Calculated density, volume per atom and formation energy of crystals of space group P-4m2 that contain bromine

The table below lists the density, volume per atom and formation energy of 9 crystals of space group P-4m2 that contain bromine, all calculated at the PET-OMat-S level with UPET.

| crystal | density (g/cm³) | volume per atom (Å³) | formation energy (eV/atom) |
|---|---|---|---|
| Ni2BiBr | 7.669 | 21.99 | 0.2144 |
| Ni2SbBr | 6.380 | 20.76 | 0.0706 |
| Ni2AsBr | 6.032 | 18.73 | -0.0027 |
| Ni2PBr | 5.405 | 17.53 | -0.1063 |
| RbK3Se2Br12 | 3.517 | 34.61 | -1.0440 |
| Cs2Ge2Br3Cl3 | 3.798 | 33.10 | -1.3631 |
| Cs2Sn2Br3Cl3 | 3.658 | 38.56 | -1.4890 |
| Cs2Pb2Br3Cl3 | 4.196 | 40.61 | -1.5616 |
| Cs2Li2BrCl3 | 3.123 | 30.96 | -1.9764 |

A higher density tends to accompany a higher formation energy in this table. Compare Cs2Pb2Br3Cl3 with RbK3Se2Br12: the density is higher for Cs2Pb2Br3Cl3 (4.196 g/cm³, against 3.517 g/cm³), whereas the formation energy is lower (-1.5616 eV/atom, against -1.0440 eV/atom).

Those crystals that contain nickel, 4 in number, average 6.372 g/cm³ in density, whereas the rest average 3.658 g/cm³. A steady rise in density is seen in the series Ni2PBr 5.405 g/cm³, Ni2AsBr 6.032 g/cm³, Ni2SbBr 6.380 g/cm³, Ni2BiBr 7.669 g/cm³, where only one element changes, moving down its group.